The density and Poisson's ratio of crystals of space group Imma from calculation

The table lists the calculated density and Poisson's ratio of 11 crystals of space group Imma, obtained with PET-MAD-S 1.6 in UPET 0.3.1.

```
crystal    density (g/cm³)  Poisson's ratio
ZnCuAu              11.621           0.3818
TaNbC2              11.032           0.2611
Hf2TiNbN4           10.524           0.2923
Hf2SnN4              9.617           0.3007
PtSnTe4              7.221           0.2534
PtSnSe4              6.763           0.2543
MgCuAg               6.548           0.2995
HfTiSe4              6.259           0.2344
PtSnS4               5.460           0.2431
SnSeS                5.033           0.2550
CaMgS2               2.612           0.2310
```

The Poisson's ratio is highest for ZnCuAu (0.3818) and lowest for CaMgS2 (0.2310). The crystals with a higher density mostly also have a higher Poisson's ratio.

Compared with Hf2SnN4, TaNbC2 has the higher density (11.032 g/cm³ against 9.617 g/cm³), yet its Poisson's ratio is lower, at 0.2611 against 0.3007. The Poisson's ratio does not follow one direction along PtSnS4 0.2431, PtSnSe4 0.2543, PtSnTe4 0.2534, in which one element moves down its group. The 3 crystals that contain sulfur have a mean Poisson's ratio of 0.2430, the others one of 0.2847.